Calculated quantities: density, formation energy and mean nearest-neighbour distance. Set: 7 crystals of space group R3m that contain chlorine. Method: PBE+D3(BJ). Program: VASP.

| crystal | density (g/cm³) | formation energy (eV/atom) | mean nearest-neighbour distance (Å) |
|---|---|---|---|
| RbKSeBr3Cl3 | 3.40 | −1.215 | 2.711 |
| RbK3Se2Br6Cl6 | 3.30 | −1.207 | 2.704 |
| YZrCl2 | 4.25 | −1.425 | 2.687 |
| Hg2AsCl | 6.96 | −0.130 | 2.642 |
| ScCuSbCl | 5.09 | −0.673 | 2.624 |
| InAgNCl | 6.51 | −0.028 | 2.439 |
| LiAlNCl | 2.90 | −1.334 | 2.131 |

Of all entries, InAgNCl has the highest formation energy, −0.028 eV/atom, and YZrCl2 the lowest, −1.425 eV/atom. In general, where the density is higher, the formation energy is higher too. YZrCl2 and RbK3Se2Br6Cl6 deviate from this tendency. YZrCl2 has the higher density of the two (4.25 g/cm³ against 3.30 g/cm³), yet its formation energy is lower than that of RbK3Se2Br6Cl6 (−1.425 eV/atom against −1.207 eV/atom). The calculations leave open whether every crystal here can be made. Several may exist only on paper.